Young's modulus and formation energy in a set of crystals of three elements

For 9 crystals of three elements we calculated the Young's modulus and formation energy with SevenNet-l3i5+D3(BJ), using SevenNet, and the results are collected in the following table.

| crystal | Young's modulus (GPa) | formation energy (eV/atom) |
|---|---|---|
| Al5GaN6 (P31m) | 283.7 | -1.39 |
| Sc3InO6 (R3) | 187.6 | -3.10 |
| LiTaO3 (R3c) | 183.2 | -2.76 |
| SiCO4 (C222_1) | 125.3 | -1.83 |
| Hf3TiSe8 (P1) | 72.4 | -1.14 |
| TiSiO4 (F-43m) | 65.7 | -2.84 |
| GaInSe2 (Pm) | 33.3 | -0.51 |
| CsRbCl2 (P4/mmm) | 26.4 | -2.08 |
| CsRbF2 (P4/mmm) | 24.9 | -2.68 |

Sorting by Young's modulus leaves the formation energy without a clear pattern.